Band gap, effective electron mass and effective hole mass for a set of crystals that contain sulfur

The table lists the band gap, effective electron mass and effective hole mass of 18 crystals that contain sulfur, calculated with GLLB-SC in GPAW 26.7.0. Before these calculations, all structures had been relaxed with PBE+D3(BJ).

```
crystal              band gap (eV)  electron mass (mₑ)  hole mass (mₑ)
In2SeS (P-6m2)                1.21                0.14           0.266
Ga2In6Se5S3 (P3m1)            1.10                0.13           0.280
Hf2Se3S (P3m1)                0.95                0.49           0.296
Hf3TeSe2S3 (P31m)             0.80                0.54           0.309
Ga4Se3S (P-6m2)               1.53                0.21           0.324
GaInSeS (P3m1)                1.45                0.15           0.333
Ga2SeS (P-6m2)                1.91                0.19           0.366
ZrHfSeS3 (P3m1)               1.16                0.57           0.367
ZrHfSn2Se2S6 (P3m1)           1.16                0.61           0.380
HfSnSe2S2 (P3m1)              1.33                0.51           0.420
ZrHfSe2S2 (P2/m)              1.04                0.48           0.533
ZrSnSe3S (P3m1)               1.07                0.42           0.584
ZrTiS4 (P3m1)                 0.91                1.00           0.677
SbAsS3 (Pmn2_1)               1.69                0.55           0.744
Pt2SnS6 (P-31m)               1.38                0.77           0.776
MoSeS (P-6m2)                 0.95                0.59           0.804
Bi2SeSCl2 (Pmc2_1)            2.95                0.70           0.846
Mo4Se7S (P3m1)                0.96                0.61           1.117
```

The effective hole mass is largest for Mo4Se7S and smallest for In2SeS, at 1.117 mₑ and 0.266 mₑ. As a rule, where the effective hole mass is larger, the effective electron mass is larger too. Exceptions exist. For Ga2SeS, the effective hole mass is 0.366 mₑ and the effective electron mass 0.19 mₑ, for Hf2Se3S they are 0.296 mₑ and 0.49 mₑ, so the effective hole mass of Ga2SeS is larger while its effective electron mass is smaller. Likewise, ZrSnSe3S combines a larger effective hole mass than Hf3TeSe2S3 (0.584 mₑ against 0.309 mₑ) with a smaller effective electron mass (0.42 mₑ against 0.54 mₑ). For Ga2SeS, effective hole mass 0.366 mₑ and effective electron mass 0.19 mₑ, for ZrHfSeS3, 0.367 mₑ and 0.57 mₑ: close in effective hole mass, clearly apart in effective electron mass. For the 3 crystals that contain indium, the mean effective hole mass is 0.293 mₑ. For the rest it is 0.570 mₑ. Not all of these crystals need be makeable, and calculations of this kind cannot tell. Some exist only on paper.